The 11 films that contain carbon in the following table were each treated with r2SCAN in VASP, and the table shows the calculated mean nearest-neighbour distance and surface energy.

| crystal | crystal structure | film | mean nearest-neighbour distance (Å) | surface energy (J/m²) |
|---|---|---|---|---|
| Y2C(10-11) | R-3m | 9.1 Å | 2.401 | 1.3 |
| GePb3C2(11-20) | P3m1 | 5.9 Å | 2.179 | 0.0 |
| ZrHf2CN(11-20) | R3m | 9.7 Å | 2.152 | 2.7 |
| TiC(001) | rock salt | 6.4 Å | 2.128 | 1.8 |
| Ta2C(11-20) | CdI2 type | 6.2 Å | 2.119 | 3.8 |
| CdSiTeC(11-20) | R3m | 5.8 Å | 2.058 | 0.5 |
| Rb2CO3(10-11) | P6_3/mcm | 6.1 Å | 1.774 | 0.3 |
| YC2(100) | I4/mmm | 3.6 Å | 1.681 | 1.1 |
| Li2CN2(100) | I4/mmm | 3.7 Å | 1.527 | 0.4 |
| NaCO2(001) | P2_1/c | 20.8 Å | 1.520 | 1.9 |
| CaCN2(11-20) | R-3m | 7.4 Å | 1.514 | 0.7 |

Knowing the surface energy of a crystal in this table tells us little about its mean nearest-neighbour distance.